## Calculated ionisation energy and band gap of films with (11-20) faces

This table gives calculated ionisation energy and band gap for 8 films with (11-20) faces. The method is LDA, and the calculations were done in GPAW. The structures come from an earlier relaxation with PBEsol.

| crystal | crystal structure | film | ionisation energy (eV) | band gap (eV) |
|---|---|---|---|---|
| GeTe(11-20) | R3m | 16.6 Å | 4.8 | 0.63 |
| AlGaAsN(11-20) | P3m1 | 3.5 Å | 5.4 | 2.12 |
| Pb2SeS(11-20) | R-3m | 4.2 Å | 4.9 | 1.53 |
| GeSn(11-20) | P3m1 | 4.3 Å, H-capped | 4.9 | 1.47 |
| MgCdS2(11-20) | P3m1 | 8.2 Å | 6.7 | 2.39 |
| HgCdTe2(11-20) | P3m1 | 6.9 Å | 5.5 | 1.36 |
| In2SbAs(11-20) | R3m | 8.9 Å | 4.9 | 0.66 |
| AlP(11-20) | wurtzite | 13.5 Å | 5.9 | 1.64 |

The band gap ranges from 0.63 eV for GeTe(11-20) to 2.39 eV for MgCdS2(11-20). In most pairs of crystals, the one with the higher ionisation energy also has the larger band gap. HgCdTe2(11-20) and Pb2SeS(11-20) go against this. Although HgCdTe2(11-20) has the higher ionisation energy of the two (5.5 eV and 4.9 eV), its band gap of 1.36 eV is smaller than the 1.53 eV of Pb2SeS(11-20).